## Minimum direct gap and ionisation energy of films with (11-20) faces that contain arsenic

Using Quantum ESPRESSO with PBE, we calculated the minimum direct gap and ionisation energy for 9 films with (11-20) faces that contain arsenic. The table shows what came out. The calculations start from structures that had already been relaxed with PBEsol.

| crystal | crystal structure | film | minimum direct gap (eV) | ionisation energy (eV) |
|---|---|---|---|---|
| AlAs(11-20) | wurtzite | 8.0 Å | 1.7 | 5.5 |
| In2AsP(11-20) | P3m1 | 8.4 Å | 1.3 | 5.2 |
| AlGaAsP(11-20) | – | 8 Å, As at the surface | 1.6 | 5.2 |
| Al2SbAs(11-20) | R3m | 8.4 Å | 1.2 | 5.1 |
| Mg2AsI(11-20) | R3m | 11.0 Å | 1.3 | 4.9 |
| GaInAs2(11-20) | R3m | 8.3 Å | 1.0 | 4.9 |
| Ga3SbAsP(11-20) | P3m1 | 8.1 Å | 1.2 | 4.8 |
| GaInSbAs(11-20) | R3m | 8.6 Å | 0.8 | 4.7 |
| B3BiSbAs(11-20) | P3m1 | 7.3 Å | 0.6 | 4.6 |

- The ionisation energy spans from 4.6 eV for B3BiSbAs(11-20) to 5.5 eV for AlAs(11-20).
- As a rule of thumb for this table, the ionisation energy is higher in crystals whose minimum direct gap is larger.
- Mg2AsI(11-20) and Al2SbAs(11-20) go against this. Although Mg2AsI(11-20) has the larger minimum direct gap of the two, 1.3 eV against 1.2 eV, its ionisation energy is lower, 4.9 eV against 5.1 eV.
- Averaged over the 3 crystals that contain aluminium, the ionisation energy is 5.3 eV. For the rest it is 4.8 eV.